The following table gathers 8 crystals of four elements, together with their band gaps as calculated at the B3LYP level in VASP. Before these calculations, all structures were relaxed with a different method, PBEsol. The column with the mean atomic mass is derived from the formula and does not come from the calculations.

| crystal | band gap (eV) | mean atomic mass (u) |
|---|---|---|
| Zr2SiGeO8 (I-4) | 6.24 | 34 |
| BaSrZr2O6 (I-42m) | 5.49 | 50 |
| Hf2TiSnO8 (Immm) | 3.81 | 54 |
| ZrHfPb2O6 (Pmm2) | 3.72 | 78 |
| TaNbO4F2 (P4/mmm) | 2.95 | 47 |
| InCuW2O8 (C2/c) | 1.91 | 56 |
| AlGaInSb3 (Cm) | 1.08 | 96 |
| In3AuSb2Te2 (P-4m2) | 0.48 | 130 |

- The band gap is largest for Zr2SiGeO8, at 6.24 eV, and smallest for In3AuSb2Te2, at 0.48 eV.
- There is a general tendency in the table for the mean atomic mass to decrease as the band gap increases.
- Not every pair follows the trend. Compare Hf2TiSnO8 and TaNbO4F2: the band gap is 3.81 eV for Hf2TiSnO8 and 2.95 eV for TaNbO4F2, while the mean atomic mass is 54 u and 47 u, so here the mean atomic mass is higher for the crystal whose band gap is larger.
- The 3 crystals that contain indium have a mean band gap of 1.16 eV, while the others average 4.44 eV.